**Worked example: density, bulk modulus, Debye temperature and mean nearest-neighbour distance of crystals of space group Pm that contain palladium**

For this exercise we take 18 crystals of space group Pm that contain palladium and tabulate their density, bulk modulus, Debye temperature and mean nearest-neighbour distance, values that were calculated with MACE-MPA-0 using MACE 0.3.16.

```
crystal        density (g/cm³)  bulk modulus (GPa)  elastic Debye temperature (K)  mean nearest-neighbour distance (Å)
Al2Cd3HgPd2              8.551               54.79                          183.6                               2.6902
Mg4CdPdAs4               4.853               55.87                          202.6                               2.6590
Cu2AgPd3Sn2             10.081              104.41                          223.2                               2.7483
Pd4SiGe3                 8.721              115.96                          296.7                               2.5034
Pd3PtSi2Ge2              9.486              131.48                          304.6                               2.4739
Pd2PtIrGe4              11.275              137.39                          272.5                               2.5014
Ni2PdPtSi2Ge2            8.973              140.41                          346.3                               2.3710
Pd3PtSi3Ge               9.145              143.83                          334.4                               2.4603
Fe3Pd5                  10.045              152.24                          320.7                               2.6235
Co10Ag3Pd                9.333              157.09                          388.2                               2.4907
Ti4Ni3PdSi4              5.931              161.28                          523.3                               2.4184
NiPd3Pt2SiGe2           11.793              163.63                          249.3                               2.4339
CoNi5PdIrSi8             7.167              164.13                          452.0                               2.2996
NiPdRu2Si4               7.278              172.05                          480.4                               2.3987
PdPt3Si4                11.064              178.78                          329.8                               2.4331
Co3Pd3Si2Ge              8.791              180.79                          371.4                               2.3272
Co3Ni3Pd2                9.608              191.11                          417.2                               2.5084
Fe2Ni4PdPt              10.767              198.22                          416.2                               2.5484
```

- The bulk modulus and the Debye temperature tend to rise together: where the bulk modulus is higher, the Debye temperature is usually higher too.
- A case that runs against it is NiPd3Pt2SiGe2, whose bulk modulus of 163.63 GPa exceeds the 140.41 GPa of Ni2PdPtSi2Ge2, while its Debye temperature of 249.3 K is lower than the value for Ni2PdPtSi2Ge2, 346.3 K.
- A second exception appears when Co3Pd3Si2Ge is compared with Ti4Ni3PdSi4. Co3Pd3Si2Ge has the higher bulk modulus (180.79 GPa against 161.28 GPa), yet its Debye temperature of 371.4 K is lower than the 523.3 K found for Ti4Ni3PdSi4.
- Although the bulk modulus of NiPd3Pt2SiGe2 (163.63 GPa) is close to that of CoNi5PdIrSi8 (164.13 GPa), the two crystals differ clearly in Debye temperature, with 249.3 K and 452.0 K.